**Computed formation energy and volume per atom for crystals that contain arsenic**

Calculations with PBEsol, carried out in GPAW 26.7.0, provide the formation energy and volume per atom of the 16 crystals that contain arsenic listed in the table below. The mean atomic mass listed in the table is not a result of the calculations but follows directly from the chemical formula.

| crystal | formation energy (eV/atom) | volume per atom (Å³) | mean atomic mass (u) |
|---|---|---|---|
| Zn4SiPb3As8 (C2) | −0.0164 | 25.0 | 94.4 |
| GaIn3Sb3As (Cm) | −0.1155 | 31.2 | 106.8 |
| ZnSiAs2 (I-42d) | −0.1671 | 21.4 | 60.8 |
| AlGaIn4Sb2As4 (C2) | −0.1751 | 28.3 | 91.6 |
| In6As5P (P3m1) | −0.1998 | 27.7 | 91.2 |
| AlIn2AsN2 (I-4m2) | −0.2580 | 16.8 | 59.9 |
| AlGa4In3As8 (R3m) | −0.2626 | 24.9 | 78.1 |
| AlGa2As3 (Cc) | −0.3469 | 23.0 | 65.2 |
| Al4SbAs2P (Pmm2) | −0.3566 | 23.7 | 51.3 |
| In2CuAsS2 (I-4m2) | −0.3826 | 23.1 | 72.0 |
| KSrFe4As4 (C2/m) | −0.4240 | 18.1 | 65.0 |
| BaInAs (P6_3/mmc) | −0.6113 | 30.6 | 109.0 |
| BaNi2As2 (C2/m) | −0.6775 | 19.4 | 80.9 |
| Tl2BiAsCl8 (Immm) | −0.8774 | 31.7 | 81.4 |
| SrTiNiAs2 (I-4m2) | −0.9001 | 19.6 | 68.8 |
| AsO2 (P4_2/mnm) | −0.9346 | 11.0 | 35.6 |

The volume per atom ranges from 11.0 Å³ for AsO2 to 31.7 Å³ for Tl2BiAsCl8. Crystals with a higher mean atomic mass tend to have a larger volume per atom as well, although the relation is not strict. Compared with Al4SbAs2P, BaNi2As2 has the higher mean atomic mass (80.9 u against 51.3 u) and nevertheless the smaller volume per atom (19.4 Å³ against 23.7 Å³), contrary to the tendency. Separating the 3 crystals that contain antimony from the remainder gives mean values of the volume per atom of 27.7 Å³ and 22.5 Å³, respectively. Although the mean atomic mass of BaNi2As2 (80.9 u) is close to that of Tl2BiAsCl8 (81.4 u), the two differ markedly in volume per atom, with 19.4 Å³ and 31.7 Å³.